# Crystals of space group Im-3m that contain oxygen: formation energy, lattice parameter a and density

The table lists the formation energy, lattice parameter a and density of 7 crystals of space group Im-3m that contain oxygen. The values were calculated with SevenNet-0 in SevenNet 0.13.0.

```
crystal      formation energy (eV/atom)   a (Å)  density (g/cm³)
La3YAl4O12                      −3.3088  7.5767             6.15
LaY3Al4O12                      −3.2550  7.4821             5.59
Ba3CaTi4O12                     −3.1173  7.9988             5.42
BaCa3Ti4O12                     −3.1166  7.8507             4.40
Na4Ta3NbO12                     −2.6092  7.9777             6.02
Ba4ZrSn3O12                     −2.5057  8.4076             6.64
Ba4Sn3PbO12                     −2.0967  8.4608             7.15
```

Among these crystals, the lattice parameter a is largest for Ba4Sn3PbO12 and smallest for LaY3Al4O12. The values are 8.4608 Å and 7.4821 Å. Most crystals with a higher formation energy also show a larger lattice parameter a. LaY3Al4O12 goes against this tendency when set beside La3YAl4O12. Its formation energy is higher (−3.2550 eV/atom against −3.3088 eV/atom). Its lattice parameter a is smaller (7.4821 Å against 7.5767 Å).